### Table of densities, crystals of three elements

Calculated values of densities for 11 crystals of three elements follow. Method: PW91. Program: SIESTA 5.4.2. The column of mean atomic mass comes from the chemical formula alone.

| crystal | density (g/cm³) | mean atomic mass (u) |
|---|---|---|
| CsHgCl3 (cubic perovskite) | 4.7 | 88 |
| AuSbO2 (R-3m) | 8.1 | 88 |
| CrAuS2 (R3m) | 7.1 | 78 |
| LiPd2Ge (Heusler) | 8.5 | 73 |
| In2PN (P3m1) | 5.3 | 69 |
| GeSb2S4 (I-4m2) | 4.4 | 63 |
| CrCuS2 (R3m) | 4.5 | 45 |
| LiIO3 (P6_3) | 4.5 | 36 |
| LiMg2Ge (Heusler) | 2.7 | 32 |
| Mg3ZnO4 (P4/mmm) | 4.3 | 25 |
| LiBO2 (P2_1/c) | 2.1 | 12 |

LiBO2 sits at the bottom in density with 2.1 g/cm³. LiPd2Ge sits at the top with 8.5 g/cm³. A higher mean atomic mass mostly goes with a higher density in this table. CsHgCl3 runs against this: its mean atomic mass is higher than that of LiPd2Ge (88 u against 73 u), yet its density is lower (4.7 g/cm³ against 8.5 g/cm³). CsHgCl3 has heavier atoms than LiPd2Ge and is still less dense. Its volume per atom is 31.191 Å³, that of LiPd2Ge 14.239 Å³, and this settles it. As a rule PW91 gives slightly larger volumes than experiment, hence slightly lower densities.